## Films with (100) faces: surface energy, ionisation energy, electron affinity and band gap

Here are 12 films with (100) faces together with their surface energy, ionisation energy, electron affinity and band gap. These values are calculated, not measured: the method is PBE, and the program is VASP 6.6.1.

| crystal | crystal structure | film | surface energy (J/m²) | ionisation energy (eV) | electron affinity (eV) | band gap (eV) |
|---|---|---|---|---|---|---|
| K4NaCl5(100) | C2/m | 19.1 Å | 0.33 | 4.79 | 1.084 | 3.7 |
| BeO(100) | P4_2/mnm | 9.3 Å | 0.80 | 6.87 | 1.155 | 5.7 |
| Na2TeO3(100) | Pma2 | 15.9 Å | 0.33 | 4.16 | 1.526 | 2.6 |
| Mg3ZnO4(100) | I4/mmm | 6.4 Å | 0.81 | 4.83 | 2.585 | 2.2 |
| Al2BN3(100) | Cmc2_1 | 4.5 Å | 2.66 | 4.51 | 2.783 | 1.7 |
| In3SbAs2(100) | Imm2 | 4.5 Å | 0.32 | 4.99 | 3.690 | 1.3 |
| HfO2(100) | P4_2/mnm | 12.1 Å | 1.23 | 7.70 | 3.692 | 4.0 |
| GaIn4As3P2(100) | Imm2 | 4.2 Å | 0.41 | 5.15 | 3.861 | 1.3 |
| Ga2In3P5(100) | I-4m2 | 4.1 Å | 0.49 | 5.32 | 3.940 | 1.4 |
| HfWO4(100) | P2_1 | 5.0 Å | 0.83 | 4.78 | 4.453 | 0.3 |
| GeO2(100) | rutile | 4.5 Å | 0.74 | 8.58 | 6.081 | 2.5 |
| WO3(100) | P4/ncc | 13.4 Å | 0.79 | 8.61 | 7.559 | 1.0 |

The largest band gap in the table belongs to BeO(100) (5.7 eV). The smallest belongs to HfWO4(100) (0.3 eV). In most rows, the band gap is smaller when the electron affinity is larger. This is a tendency rather than a strict rule. An exception appears with GeO2(100) and In3SbAs2(100). Although GeO2(100) has the larger electron affinity (6.081 eV against 3.690 eV), its band gap of 2.5 eV is larger than the 1.3 eV of In3SbAs2(100). Compare In3SbAs2(100) and HfO2(100). Their electron affinity is nearly the same (3.690 eV and 3.692 eV), but their band gap differs clearly: 1.3 eV against 4.0 eV.